Outward shift of the neighbours, maximum shift of a host atom and defect formation energy across niobium vacancies

Here are the outward shift of the neighbours, maximum shift of a host atom and defect formation energy of 18 niobium vacancies, as obtained from SevenNet-l3i5 calculations with SevenNet.

```
crystal,crystal structure,defect,mean outward shift of neighbours (Å),max. shift of a host atom (Å),defect formation energy (eV)
YNbO4,P2_1,"Nb vacancy, cell of 23 atoms",0.49,1.66,13.63
LiNbO3,R3c,"Nb vacancy, cell of 39 atoms",0.26,0.61,16.04
Li2TaNbO6,R3,"Nb vacancy, cell of 39 atoms",0.23,0.56,16.36
NbS2,–,"Nb vacancy, sheet, cell of 35 atoms",0.17,0.19,2.04
NbSiC2,R3m,"Nb vacancy, cell of 27 atoms",0.14,0.17,4.38
K3TaNb2O9,P4mm,"Nb vacancy (site 2 of 2), cell of 29 atoms",0.11,0.28,15.93
TiNb3N4,P-6m2,"Nb vacancy (site 2 of 2), cell of 31 atoms",0.10,0.17,3.52
NbN,WC type,"Nb vacancy, cell of 35 atoms",0.09,0.13,3.90
TaNbC,P3m1,"Nb vacancy, cell of 26 atoms",0.09,0.09,4.17
TaNbC2,R-3m,"Nb vacancy, cell of 27 atoms",0.07,0.08,3.75
NbMoN2,P-6m2,"Nb vacancy, cell of 35 atoms",0.05,0.21,0.14
NbAlN2,R-3m,"Nb vacancy, cell of 27 atoms",0.03,0.08,0.84
Nb3Sn,Pm-3n,"Nb vacancy, cell of 31 atoms",0.02,0.06,1.72
TiNbCo4,F-43m,"Nb vacancy, cell of 23 atoms",-0.04,0.22,2.22
Nb2PtIrMo4,Pm,"Nb vacancy (site 1 of 2), cell of 31 atoms",-0.04,0.21,2.76
TiNbGe4,F222,"Nb vacancy, cell of 35 atoms",-0.05,0.18,2.58
TaNb5As6,P-6m2,"Nb vacancy (site 2 of 3), cell of 35 atoms",-0.07,0.07,2.17
TaNbW2,P2/m,"Nb vacancy, cell of 31 atoms",-0.10,0.13,2.56
```

Of all entries, the Nb vacancy in YNbO4 has the largest outward shift of the neighbours (0.49 Å), while the outward shift of the neighbours of the Nb vacancy in TaNbW2 is smallest (−0.10 Å). There is a tendency for the defect formation energy to be higher where the outward shift of the neighbours is larger. The Nb vacancy in NbS2 has a larger outward shift of the neighbours than the Nb vacancy in TaNbC2 (0.17 Å vs. 0.07 Å), yet the defect formation energy of the Nb vacancy in NbS2 is lower: 2.04 eV vs. 3.75 eV. The same happens with the Nb vacancy in NbMoN2 and the Nb vacancy in TaNbW2. Although the Nb vacancy in NbMoN2 has the larger outward shift of the neighbours, 0.05 Å against −0.10 Å, its defect formation energy of 0.14 eV is lower than that of the Nb vacancy in TaNbW2, which is 2.56 eV. Split the table into the 4 crystals that contain oxygen and the others: the mean outward shift of the neighbours is 0.27 Å for the first group and 0.03 Å for the second. The defect energies are for neutral defects, with atoms exchanged against the pure elements.